The table that follows gathers 17 crystals that contain scandium together with their band gap and effective hole mass. The values are not measured but calculated, with mBJ as implemented in VASP 6.6.1. I did not relax the structures with the method used for the properties but beforehand, with r2SCAN. Unlike the other columns, the mean atomic mass requires no calculation of the kind described here, since it is fixed by the formula.

```
crystal        structure  band gap (eV)  hole mass (mₑ)  mean atomic mass (u)
Sc3Ga2N5          I4/mmm            1.5             0.4                 34.43
ScCu3Se3             R-3            1.2             0.4                 67.50
YScAlN3             Imm2            1.5             0.5                 33.81
YSc2Al3N6           Amm2            1.8             0.5                 28.65
Sc2ZnS4           spinel            1.7             0.6                 40.50
La2Sc8AlInN12       C2/m            1.6             0.6                 39.47
ScAu2BiO4          P-3m1            2.0             0.6                 88.98
LaSc3Al4O12        Im-3m            2.4             0.8                 28.68
ScNbO4             P-4m2            2.8             1.4                 33.64
YScAl2O6            Imm2            5.0             1.5                 28.38
Sc3Al3GaBN8           Pm            3.3             1.6                 25.53
ScAlO3              Imma            4.7             1.6                 23.99
La4LuSc3O12          P-1            4.2             1.8                 52.87
Sc2PbB2S7            R32            3.0             1.9                 45.26
Ba2ScTaO6         P4/mmm            2.3             1.9                 59.66
LuScTaNbO8            P2            4.5             2.7                 51.81
ScAl3N4               Pm            4.7             3.1                 22.74
```

By and large, effective hole mass and band gap move in the same direction in this table. Consider Sc2PbB2S7 and YScAl2O6. The effective hole mass is 1.9 mₑ for Sc2PbB2S7 and 1.5 mₑ for YScAl2O6, so Sc2PbB2S7 has the larger effective hole mass. Its band gap, however, is smaller: 3.0 eV, as against 5.0 eV. Likewise, Ba2ScTaO6 has a larger effective hole mass than Sc3Al3GaBN8, at 1.9 mₑ against 1.6 mₑ, while its band gap of 2.3 eV is nonetheless smaller than the value of 3.3 eV for Sc3Al3GaBN8. Some of these crystals exist only on paper, and calculations of this kind cannot settle whether all of them can be made.